For 18 crystals of space group P4/nmm that contain phosphorus, the mean nearest-neighbour distance, density of states near the Fermi level and formation energy given below were calculated with PBEsol, using VASP. The column of mean atomic mass depends only on the formula of each crystal, not on the calculations.

| crystal | mean nearest-neighbour distance (Å) | DOS within 0.2 eV of the Fermi level (states/eV per atom) | mean atomic mass (u) | formation energy (eV/atom) |
|---|---|---|---|---|
| HfPdSiP | 2.580 | 0.57 | 86 | -0.77 |
| LaFePS | 2.518 | 0.55 | 64 | -1.18 |
| LaMnPS | 2.553 | 0.52 | 64 | -1.13 |
| LiFeP | 2.327 | 0.50 | 31 | -0.71 |
| TiPtSiP | 2.574 | 0.47 | 76 | -0.59 |
| CaFePF | 2.245 | 0.47 | 36 | -2.05 |
| YPt2SnP | 2.631 | 0.43 | 126 | -0.89 |
| HfPtSiP | 2.610 | 0.42 | 108 | -0.70 |
| ZrPtSiP | 2.608 | 0.42 | 86 | -0.78 |
| LaFePO | 2.265 | 0.42 | 60 | -2.05 |
| ZrIrP2 | 2.551 | 0.42 | 86 | -0.88 |
| CuAuP | 2.348 | 0.37 | 97 | 0.21 |
| SrSnP | 2.644 | 0.27 | 79 | -0.77 |
| SrAlP | 2.506 | 0.22 | 49 | -0.62 |
| NbSiP | 2.534 | 0.22 | 51 | -0.78 |
| La2PN | 2.507 | 0.16 | 81 | -1.35 |
| Sb2POF | 2.432 | 0.15 | 62 | -0.95 |
| MgAuP | 2.594 | 0.11 | 84 | -0.26 |

The largest and smallest values of the mean nearest-neighbour distance are those of SrSnP (2.644 Å) and CaFePF (2.245 Å). A higher mean atomic mass tends to accompany a larger mean nearest-neighbour distance, though not in every case.

Although CuAuP has a higher mean atomic mass than LaMnPS (97 u and 64 u), its mean nearest-neighbour distance of 2.348 Å is smaller than the 2.553 Å of LaMnPS. Along TiPtSiP 2.574 Å, ZrPtSiP 2.608 Å, HfPtSiP 2.610 Å, one element descends its group, and each step raises the mean nearest-neighbour distance.